## Crystals of space group P-6m2: Fermi velocity and density

Scope: 9 crystals of space group P-6m2. Quantities: Fermi velocity and density. All were calculated with LDA in SIESTA 5.4.2.

| crystal | mean Fermi velocity (×10⁵ m/s) | density (g/cm³) |
|---|---|---|
| Au3Sn | 11.96 | 16.1 |
| Zn3Pd | 8.00 | 9.4 |
| TiBPN | 5.84 | 3.7 |
| TaVCN | 4.86 | 9.5 |
| Mo2SiC | 4.28 | 7.9 |
| HfTa3 | 3.99 | 16.5 |
| ZnGeN2 | 3.56 | 5.6 |
| MnFe3 | 3.33 | 9.5 |
| BePbN2 | 2.17 | 7.3 |

The density of HfTa3 is the highest in the set (16.5 g/cm³). The density of TiBPN is the lowest (3.7 g/cm³). There is no clear trend between the Fermi velocity and the density here. Grouped by whether they contain nitrogen: mean density is 6.5 g/cm³ for the 4 that do and 11.9 g/cm³ for those that do not.